## Calculated elastic constant C44, band gap and elastic constant C33 of crystals of space group R3m

The table lists the elastic constant C44, band gap and elastic constant C33 of 6 crystals of space group R3m, calculated with HSE06 in the unnamed code.

| crystal | C44 (GPa) | band gap (eV) | C33 (GPa) |
|---|---|---|---|
| Ti7TaC4 | 67 | 0.000 | 341 |
| Ti7NbC4 | 67 | 0.000 | 337 |
| ZnSe | 25 | 2.361 | 118 |
| ZnTe | 20 | 2.172 | 94 |
| CdTe | 12 | 1.531 | 68 |
| MgTe | 12 | 3.301 | 61 |

A tendency was seen for the band gap to be smaller in crystals with a higher elastic constant C33. Compared with CdTe, ZnSe had a higher elastic constant C33 (118 GPa against 68 GPa) but a larger band gap (2.361 eV against 1.531 eV), contrary to the trend.